The table below lists the band gaps of 9 crystals that contain magnesium, as calculated with B1WC in VASP 6.6.1. Before the values were computed, the structures were relaxed with r2SCAN. The column of mean atomic masses was derived from the formulas, not from the calculations.

\begin{tabular}{lrr}
\hline
crystal & mean atomic mass (u) & band gap (eV) \\
\hline
MgTe (rock salt) & 76 & 1.3 \\
MgTe (NiAs type) & 76 & 1.7 \\
MgAs2O6 (P-42\_1m) & 30 & 1.8 \\
MgSiAs2 (I-42d) & 51 & 1.9 \\
Mg4ZnHgO6 (P-3m1) & 38 & 2.4 \\
MgTe (zinc blende) & 76 & 3.2 \\
MgTe (R3m) & 76 & 3.2 \\
MgTe (wurtzite) & 76 & 3.3 \\
MgSiN2 (I-42d) & 20 & 4.6 \\
\hline
\end{tabular}

The largest band gap in the table is found for MgSiN2, at 4.6 eV, and the smallest band gap for MgTe (rock salt), at 1.3 eV. If the crystals are sorted by band gap, the values of mean atomic mass show no recognisable trend.